## The Debye temperature and elastic constant C33 of crystals that contain tantalum

For 18 crystals that contain tantalum, the Debye temperature and elastic constant C33 were computed with HSE06 in the unnamed code, and the results appear in the table. The mean atomic mass in the table was not a result of the calculations. It followed directly from the chemical formula.

```
crystal,structure,elastic Debye temperature (K),C33 (GPa),mean atomic mass (u)
TaMo3N4,P-3m1,730.4,824.5,65.6
TaN,WC type,637.6,913.3,97.5
Ta3MoN4,P-6m2,623.0,869.7,86.9
YTaN2,P6_3/mmc,608.6,555.5,74.5
TaCrN,P4/nmm,604.1,539.6,82.3
Ta3WN4,P-6m2,591.7,869.3,97.8
LuTaN2,P6_3/mmc,556.6,573.3,96.0
Ti7TaC4,R3m,501.4,341.0,47.0
Ta2Al3Ni,P6_3/mmc,497.9,375.2,83.6
Ta2Al3Rh,P6_3/mmc,455.2,363.8,91.0
Ta6CN2,P-31m,431.6,524.1,125.1
Ta2Al3Pt,P6_3/mmc,428.7,381.4,106.3
Ta2Al3Ir,P6_3/mmc,428.5,383.0,105.8
TaAlCu2,P4/mmm,384.8,182.6,83.8
TaCu2,P6/mmm,364.8,420.6,102.7
TaNb2Mo3,P4/mmm,323.7,414.8,109.1
Ta3In,P4/mmm,303.4,236.8,164.4
SrTaNiAs2,I-4m2,231.6,102.1,95.4
```

Broadly, the crystals with the higher elastic constants C33 were also those with the higher Debye temperatures. A counterexample came from TaCu2 and Ti7TaC4: with 420.6 GPa the elastic constant C33 of TaCu2 was higher than the 341.0 GPa of Ti7TaC4, but its Debye temperature of 364.8 K was lower than 501.4 K. A similar departure appeared when TaNb2Mo3 was set beside Ta2Al3Rh. Although the elastic constant C33 of TaNb2Mo3 was higher, at 414.8 GPa to 363.8 GPa, its Debye temperature was lower, at 323.7 K against 455.2 K. The elastic constant C33 ranged from 102.1 GPa for SrTaNiAs2 to 913.3 GPa for TaN. Averaged over the 8 crystals that contain nitrogen, the elastic constant C33 came to 708.7 GPa. For the others it was 320.1 GPa.